### Computed transverse speed of sound, elastic constant C33 and band gap across crystals of space group P-3m1 that contain phosphorus

Table of transverse speed of sound, elastic constant C33 and band gap, calculated with PBEsol in VASP 6.6.1, covering 9 crystals of space group P-3m1 that contain phosphorus.

| crystal | transverse speed of sound (km/s) | C33 (GPa) | band gap (eV) |
|---|---|---|---|
| CaPb2P2 | 1.74 | 42.5 | 0.0 |
| SnP | 1.87 | 74.8 | 0.0 |
| SrCd2P2 | 2.65 | 96.7 | 0.8 |
| CaCd2P2 | 2.75 | 98.4 | 0.9 |
| Mg3AsP | 3.06 | 98.7 | 1.0 |
| CaMg2P2 | 4.29 | 99.1 | 1.3 |
| BaCd2P2 | 2.48 | 99.7 | 0.8 |
| AlIn2SbP2 | 2.25 | 109.9 | 0.0 |
| Hf2PC | 2.70 | 317.9 | 0.0 |

Of all entries, CaMg2P2 shows the highest transverse speed of sound (4.29 km/s) and CaPb2P2 the lowest (1.74 km/s). In crystals whose transverse speed of sound is higher, the band gap is mostly larger.

Compare Hf2PC with BaCd2P2: Hf2PC has the higher transverse speed of sound (2.70 km/s against 2.48 km/s) but the smaller band gap (0.0 eV against 0.8 eV). Replacing one element by the next one down its group lowers the transverse speed of sound each time: CaCd2P2 2.75 km/s, SrCd2P2 2.65 km/s, BaCd2P2 2.48 km/s. For CaCd2P2 and Hf2PC the transverse speed of sound is almost equal (2.75 km/s, 2.70 km/s), while the band gap is 0.9 eV for the first and 0.0 eV for the second.